Below are 6 crystals of three elements. Their minimum direct gap and effective electron mass come from PBE+D3(BJ) calculations carried out in CP2K. A relaxation with r2SCAN+D3(BJ) preceded these calculations and fixed the structures.

```json
[
  {"crystal": "AlB7N8 (Fmm2)", "minimum direct gap (eV)": 3.7, "electron mass (mₑ)": 0.9},
  {"crystal": "ZnSn3O4 (Pmm2)", "minimum direct gap (eV)": 1.7, "electron mass (mₑ)": 0.5},
  {"crystal": "BiSbI6 (P312)", "minimum direct gap (eV)": 2.0, "electron mass (mₑ)": 0.4},
  {"crystal": "Sn3Se4S2 (C2/m)", "minimum direct gap (eV)": 0.8, "electron mass (mₑ)": 0.3},
  {"crystal": "Ga5InS6 (Cm)", "minimum direct gap (eV)": 1.4, "electron mass (mₑ)": 0.2},
  {"crystal": "In4Se3S (Cm)", "minimum direct gap (eV)": 0.5, "electron mass (mₑ)": 0.1}
]
```

The minimum direct gap ranges from 0.5 eV for In4Se3S to 3.7 eV for AlB7N8. A larger minimum direct gap tends to go with a larger effective electron mass in this table. For BiSbI6 and ZnSn3O4, the minimum direct gap is 2.0 eV and 1.7 eV, and the effective electron mass is 0.4 mₑ and 0.5 mₑ. Here the crystal with the larger minimum direct gap has the smaller effective electron mass, against the tendency. The 3 crystals that contain sulfur have a mean minimum direct gap of 0.9 eV, the others one of 2.5 eV.